# Mean nearest-neighbour distance and density of crystals of space group Cmmm that contain nitrogen

The table lists the mean nearest-neighbour distance and density of 10 crystals of space group Cmmm that contain nitrogen. We calculate all values with PET-OMat-S+D3(BJ) in UPET 0.3.1.

```
crystal    mean nearest-neighbour distance (Å)  density (g/cm³)
Ga3InN4                                 2.1473             7.59
Y3InN4                                  2.3893             6.48
YScInN3                                 2.2948             6.25
Al3InN4                                 2.0623             5.57
Sc3InN4                                 2.2375             5.47
Sc4AlInN6                               2.1621             5.07
Al7InN8                                 2.0016             4.91
Al7GaN8                                 2.0097             4.60
YAl7N8                                  2.0008             4.47
ScAlN2                                  1.9385             3.25
```

The density and the mean nearest-neighbour distance mostly rise together: a higher density usually comes with a larger mean nearest-neighbour distance. Compared with YScInN3, Ga3InN4 goes against the trend. It has a higher density, 7.59 g/cm³ instead of 6.25 g/cm³, and still its mean nearest-neighbour distance of 2.1473 Å is smaller than the 2.2948 Å of YScInN3. Of all the crystals here, Ga3InN4 shows the highest density, at 7.59 g/cm³, while ScAlN2 shows the lowest density, at 3.25 g/cm³.